# Calculated maximum zone-centre phonon frequency without LO shift, volume per atom, formation energy and minimum optical phonon frequency of crystals of space group I4/mcm

Listed here are 9 crystals of space group I4/mcm with their maximum zone-centre phonon frequency without LO shift, volume per atom, formation energy and minimum optical phonon frequency, calculated with MACE-MPA-0 in MACE 0.3.16.

| crystal | max. phonon at Γ, no LO shift (cm⁻¹) | volume per atom (Å³) | formation energy (eV/atom) | min. optical phonon at Γ (cm⁻¹) |
|---|---|---|---|---|
| Ta2Si | 376.7 | 16.196 | −0.57 | 89 |
| CuIr2 | 407.7 | 13.742 | 0.41 | 64 |
| Th2Au | 114.3 | 28.121 | −0.43 | 49 |
| Co2Ir | 242.6 | 13.460 | 0.41 | −78 |
| CaTiO3 | 816.5 | 11.521 | −3.28 | −116 |
| CaOsS3 | 439.1 | 18.983 | −0.71 | −121 |
| CaZrO3 | 791.1 | 13.685 | −3.34 | −170 |
| YAlO3 | 771.5 | 10.326 | −3.41 | −180 |
| LuYO3 | 823.9 | 13.946 | −3.43 | −276 |

The minimum optical phonon frequency tends to be higher in crystals whose formation energy is higher. For Co2Ir and Ta2Si the order is not as expected. Co2Ir has a higher formation energy (0.41 eV/atom against −0.57 eV/atom) and a lower minimum optical phonon frequency (−78 cm⁻¹ against 89 cm⁻¹). For the 4 crystals that contain oxygen, the mean formation energy is −3.37 eV/atom, against −0.18 eV/atom for the rest.

A negative entry in the phonon table marks an imaginary frequency. The corresponding structure is therefore not stable in the form shown.